Poisson's ratio, bulk modulus, transverse speed of sound and longitudinal speed of sound of crystals of space group Amm2

The table below contains 9 crystals of space group Amm2. For each of them it gives the Poisson's ratio, bulk modulus, transverse speed of sound and longitudinal speed of sound, which were calculated with PET-OMat-S using UPET.

\begin{tabular}{lrrrr}
\hline
crystal & Poisson's ratio & bulk modulus (GPa) & transverse speed of sound (km/s) & longitudinal speed of sound (km/s) \\
\hline
Hf4TiCrC2N4 & 0.231 & 236 & 3.8 & 6.363 \\
Mn3Ni3Ge2 & 0.235 & 93 & 2.7 & 4.512 \\
Al2In2SbP3 & 0.278 & 59 & 2.8 & 4.996 \\
Zr4Ta2NiGe2 & 0.291 & 140 & 2.7 & 4.998 \\
HfWSi4 & 0.329 & 151 & 2.6 & 5.147 \\
Al3Fe2Ni3 & 0.329 & 166 & 3.1 & 6.238 \\
Mg4GaInAg2S8 & 0.347 & 54 & 2.3 & 4.846 \\
In7Au4Bi & 0.367 & 47 & 1.2 & 2.603 \\
TiAl3CoNiRh2 & 0.371 & 170 & 2.6 & 5.748 \\
\hline
\end{tabular}

There is a tendency, with some exceptions, for the longitudinal speed of sound to be higher in crystals where the bulk modulus is higher. Mn3Ni3Ge2 and Al2In2SbP3 go against this tendency. The bulk modulus of Mn3Ni3Ge2 (93 GPa) is higher than that of Al2In2SbP3 (59 GPa), yet its longitudinal speed of sound (4.512 km/s) is lower than the longitudinal speed of sound of Al2In2SbP3 (4.996 km/s). The 3 crystals that contain indium have a mean longitudinal speed of sound of 4.148 km/s, and the others one of 5.501 km/s.